**Values of work function and density of states near the Fermi level calculated for films that contain iridium**

We calculated the work function and density of states near the Fermi level of 9 films that contain iridium with PBEsol in Quantum ESPRESSO and list the results below.

\begin{tabular}{lrrrr}
\hline
crystal & crystal structure & film & work function (eV) & DOS within 0.2 eV of the Fermi level (states/eV per atom) \\
\hline
NiPtIr(0001) & – & 13 Å, Ir at the surface & 5.648 & 1.530 \\
Ni2Ir3(100) & C2/m & 7.5 Å & 5.457 & 1.591 \\
PtIr4(110) & I4/m & 12.9 Å & 5.206 & 1.144 \\
PtIr3(001) & Pmmn & 10.9 Å & 4.971 & 1.201 \\
Co2Ir7Ru5Si14(110) & – & 15 Å, Co at the surface & 4.944 & 0.493 \\
Mn2AuIr(110) & P4/mmm & 5.9 Å & 4.796 & 1.017 \\
TiIrSi2(010) & Pmc2\_1 & 13.9 Å & 4.764 & 0.643 \\
CoNiIrSi6(100) & I4mm & 3.8 Å & 4.664 & 0.425 \\
LiIr3(100) & Imm2 & 8.0 Å & 4.538 & 0.862 \\
\hline
\end{tabular}

Ordered by density of states near the Fermi level, the crystals fall roughly into the same order of work function. Compared with Co2Ir7Ru5Si14(110), LiIr3(100) has a higher density of states near the Fermi level (0.862 states/eV per atom against 0.493 states/eV per atom) but a smaller work function (4.538 eV against 4.944 eV), contrary to the trend. Of the crystals listed, 3 contain platinum. Their work function averages 5.275 eV, that of the others 4.861 eV. The smallest work function, 4.538 eV, belongs to LiIr3(100), and the largest, 5.648 eV, to NiPtIr(0001).